**Films that contain nickel and their calculated work function and density of states near the Fermi level**

Listed below are the calculated work function and density of states near the Fermi level of 15 films that contain nickel. All values come from r2SCAN+rVV10 calculations carried out in VASP 6.6.1. The crystal structures had been relaxed with PBE before these calculations.

| crystal | crystal structure | film | work function (eV) | DOS within 0.2 eV of the Fermi level (states/eV per atom) |
|---|---|---|---|---|
| NiAs(10-10) | NiAs type | 6.3 Å | 5.17 | 0.86 |
| TiAl3Ni2(10-10) | P-3m1 | 4.8 Å | 4.52 | 0.83 |
| TiZnNiCu(110) | P4mm | 6.5 Å | 4.44 | 0.69 |
| Ni2PI(100) | Pmn2_1 | 5.2 Å | 5.41 | 0.66 |
| Mg2Ni7S6(10-11) | – | 12 Å, Mg at the surface | 4.46 | 0.54 |
| NiSb2(001) | Pnnm | 5.8 Å | 4.66 | 0.53 |
| NiPtGe2(010) | P2_1/m | 5.5 Å | 4.79 | 0.53 |
| Ni3S2(10-11) | R32 | 12.2 Å | 4.73 | 0.52 |
| CoNiSiGe(100) | P2_1 | 13.7 Å | 4.74 | 0.52 |
| NiCu4(001) | C2/m | 5.4 Å | 4.53 | 0.51 |
| NiSi(001) | Pnma | 8.5 Å | 4.66 | 0.51 |
| Al3Ni(11-20) | R-3m | 7.2 Å | 4.35 | 0.45 |
| Ni2SiGe(100) | P2_1 | 9.3 Å | 4.75 | 0.38 |
| LaNi2B2C(100) | I4/mmm | 7.6 Å | 3.83 | 0.36 |
| NiB(001) | Cmcm | 8.9 Å | 5.28 | 0.29 |

There is no clear tendency linking the density of states near the Fermi level to the work function here.